For 9 crystals of space group Pnma that contain oxygen, the band gaps were computed with r2SCAN using VASP, and the results are collected in the following table. These calculations start from structures relaxed with a different method, PBEsol. Unlike the other columns, the mean atomic mass is obtained directly from the composition.

\begin{tabular}{lrr}
\hline
crystal & band gap (eV) & mean atomic mass (u) \\
\hline
VAlO3 & 0.97 & 25 \\
LiFePO4 & 1.11 & 23 \\
V2PbO6 & 2.21 & 45 \\
La2TiO5 & 3.88 & 51 \\
SrZrO3 & 4.31 & 45 \\
ZnSiO3 & 4.55 & 28 \\
LaLuO3 & 4.76 & 72 \\
SrHfO3 & 4.82 & 63 \\
LuYO3 & 5.01 & 62 \\
\hline
\end{tabular}

The smallest band gap was calculated for VAlO3, 0.97 eV, whereas LuYO3 reaches the largest band gap in the set, 5.01 eV. When the crystals are compared in pairs, the one with the higher mean atomic mass usually also has the larger band gap. Compare La2TiO5 and ZnSiO3: the mean atomic mass is higher for La2TiO5 (51 u against 28 u), whereas the band gap of La2TiO5 is smaller (3.88 eV against 4.55 eV). This does not follow the tendency.